**Computed density and volume per atom for crystals that contain barium**

We calculated the density and volume per atom of 15 crystals that contain barium with PBE in VASP 6.6.1, and the results are listed below. Unlike the other columns, the mean atomic mass needs no calculation: it comes straight from the formula.

```
crystal          structure  density (g/cm³)  mean atomic mass (u)  volume per atom (Å³)
CsBa3               I4/mmm             3.15                 136.2                 71.88
Ba4Er                P-43m             4.06                 143.3                 58.61
Ba3Hf             P6_3/mmc             5.49                 147.6                 44.66
BaY                   Cmcm             4.34                 113.1                 43.26
Ba2TeS                R-3m             4.65                 108.6                 38.75
Ba2Mo2Te              P3m1             5.79                 118.8                 34.06
BaCd3Se4              Cmmm             4.91                  98.8                 33.43
BaTa2Tl3            P6/mmm            11.48                 185.4                 26.81
BaSr2S3             P4/mmm             4.31                  68.1                 26.26
Ba2F3                 R-3c             4.38                  66.3                 25.13
Ba2C3                Pm-3m             4.44                  62.1                 23.23
BaH2                  P3m1             3.44                  46.4                 22.44
BaAgF3    cubic perovskite             5.26                  60.4                 19.08
BaMg2B2               Fmmm             3.74                  41.5                 18.42
BaZr2O5             P4/mmm             4.64                  50.0                 17.88
```

A larger volume per atom mostly goes with a higher mean atomic mass here, although the trend is not strict. BaY goes against this: its volume per atom is larger than that of BaTa2Tl3 (43.26 Å³ against 26.81 Å³), yet its mean atomic mass is lower (113.1 u against 185.4 u). No crystal here goes above the volume per atom of CsBa3, which is 71.88 Å³, or below that of BaZr2O5, which is 17.88 Å³.